This table gives mean nearest-neighbour distance, density and Fermi velocity for 11 crystals that contain aluminium. The values are not measured. They were calculated with LDA, using GPAW 26.7.0.

```
crystal             mean nearest-neighbour distance (Å)  density (g/cm³)  mean Fermi velocity (×10⁵ m/s)
AlCuRh2 (P4/mmm)                                 2.5365            9.793                           2.812
AlCu (R-3m)                                      2.5524            5.814                           9.468
TaAlCoRu (P4mm)                                  2.5671           11.467                           3.333
NbAlIr2 (P4/mmm)                                 2.6180           14.770                           6.757
TiAlCuW (F-43m)                                  2.6321            9.530                           2.284
ScAl2 (P6/mmm)                                   2.6873            3.139                           5.394
MnAlAu2 (Heusler)                                2.7036           12.986                           7.862
AlPt3 (Cu3Au type)                               2.7209           17.843                           3.938
AlAg (CsCl type)                                 2.7338            7.119                           7.784
TiAl2 (I4/mmm)                                   2.7567            3.648                           4.588
TaAl (R-3m)                                      2.8444           10.471                           5.019
```

The Fermi velocity does not follow the density in any clear way for these crystals. AlPt3 has the highest density, 17.843 g/cm³. ScAl2 has the lowest, 3.139 g/cm³.